Summary of minimum optical phonon frequency and band gap across crystals that contain rubidium

The table below gives the minimum optical phonon frequency and band gap of 17 crystals that contain rubidium, all calculated with PBE in VASP.

| crystal | structure | min. optical phonon at Γ (cm⁻¹) | band gap (eV) |
|---|---|---|---|
| RbO | Immm | 85.3 | 1.8 |
| Rb2Se | antifluorite | 74.7 | 1.8 |
| RbLaS2 | R-3m | 63.6 | 2.7 |
| RbLuSe2 | R-3m | 63.1 | 2.0 |
| RbCdCl3 | cubic perovskite | 35.6 | 1.8 |
| Rb3As | P6_3/mmc | 34.9 | 0.0 |
| CsRbTiCl6 | F-43m | 34.4 | 2.2 |
| CsRb3Br2Cl2 | I4/mmm | 32.0 | 4.4 |
| CsRbGa2S4 | C2 | 21.6 | 2.9 |
| RbCaScN2 | P-4m2 | -39.6 | 1.1 |
| RbClO4 | F-43m | -54.6 | 5.2 |
| Cs2RbBiF6 | Fm-3m | -76.0 | 4.8 |
| RbNaTa2O6 | P4/mmm | -86.6 | 2.1 |
| RbZr2InO6 | I-42m | -139.7 | 1.7 |
| RbTaO3 | cubic perovskite | -145.8 | 2.0 |
| Rb2TaNbO6 | Fm-3m | -220.6 | 1.7 |
| CsRbVF6 | F-43m | -751.8 | 0.0 |

Comparing band gap with minimum optical phonon frequency across these crystals, I find no recognisable pattern. Rb3As and CsRbTiCl6 have almost the same minimum optical phonon frequency (34.9 cm⁻¹ and 34.4 cm⁻¹), but their band gap differs clearly (0.0 eV against 2.2 eV). Averaged over the 4 crystals that contain chlorine, the band gap is 3.4 eV. For the others it is 1.9 eV.

If you spot a minus sign among the phonon frequencies, that mode is imaginary, and it shows the structure is unstable in the form we've modelled.